## Calculated elastic constant C12, volume per atom and minimum optical phonon frequency of crystals that contain iron

For this exercise, 10 crystals that contain iron were calculated with SevenNet-l3i5 in SevenNet 0.13.0, and the table gives their elastic constant C12, volume per atom and minimum optical phonon frequency.

| crystal | structure | C12 (GPa) | volume per atom (Å³) | min. optical phonon at Γ (cm⁻¹) |
|---|---|---|---|---|
| CaFeH3 | cubic perovskite | 87.1 | 8.75 | 132 |
| FeNi2 | I4/mmm | 154.0 | 11.37 | 159 |
| FeNi2Pt | R-3m | 156.2 | 12.50 | 77 |
| FeCoNi2 | R-3m | 50.3 | 10.91 | 92 |
| Fe3Co2Ni | P-3m1 | 44.5 | 10.99 | -103 |
| LiTlFe2 | P6_3/mmc | 294.7 | 15.09 | 22 |
| LuFe6Si3Ge3 | P-6m2 | 127.0 | 13.16 | 84 |
| Fe5Mo3 | Im-3m | 208.7 | 12.57 | 79 |
| AlFe3O6 | R3 | 68.9 | 10.06 | 169 |
| Sr3ZnFe2O6 | P4/mmm | 119.8 | 14.29 | 45 |

If we order the crystals by volume per atom, the elastic constant C12 mostly increases along the list as well. A case that runs against it is Fe3Co2Ni, whose volume per atom of 10.99 Å³ exceeds the 8.75 Å³ of CaFeH3, while its elastic constant C12 of 44.5 GPa is lower than the value for CaFeH3, 87.1 GPa.

The trend also fails for Sr3ZnFe2O6 and FeNi2Pt: Sr3ZnFe2O6 has the larger volume per atom of the two (14.29 Å³ against 12.50 Å³), but its elastic constant C12 is lower, 119.8 GPa compared with 156.2 GPa for FeNi2Pt. Of the crystals in the table, LiTlFe2 has the highest elastic constant C12, 294.7 GPa, and Fe3Co2Ni the lowest, 44.5 GPa. The table reports imaginary phonon frequencies as negative numbers. When such a negative frequency appears, we conclude that the structure, as set up here, is not stable.